### Computed change in volume per atom and distance to the site's neighbours for point defects in crystals that contain aluminium

We calculated the change in volume per atom and distance to the site's neighbours of 6 point defects in crystals that contain aluminium. The method was SOGGA, and the runs were done in VASP 6.6.1.

| crystal | crystal structure | defect | change in volume (%) | mean distance to neighbours (Å) |
|---|---|---|---|---|
| Al6CoRh2Ru3 | Cmmm | Pt-doped, cell of 48 atoms | 0.8 | 2.616 |
| AlCuO2 | P6_3/mmc | 25% Pb | 12.1 | 2.307 |
| Ti4AlN3 | P6_3/mmc | 25% In | 1.1 | 2.957 |
| AlPt3 | Cu3Au type | Ge-doped, cell of 32 atoms | 0.3 | 2.748 |
| TiAl | P4/mmm | Ta-doped, cell of 32 atoms | 0.2 | 2.816 |
| AlAg2BS4 | I-4 | In-doped, cell of 40 atoms | 3.9 | 2.430 |

Ti4AlN3 with 25% In has the largest distance to the site's neighbours here, 2.957 Å. AlCuO2 with 25% Pb has the smallest, 2.307 Å. Now compare the change in volume per atom with the distance to the site's neighbours. Crystals whose change in volume per atom is larger mostly have a smaller distance to the site's neighbours. This is a tendency, not a strict rule. Ti4AlN3 with 25% In and Ge-doped AlPt3 break the pattern. The change in volume per atom of Ti4AlN3 with 25% In is larger: 1.1 % against 0.3 %. But its distance to the site's neighbours is larger: 2.957 Å against 2.748 Å.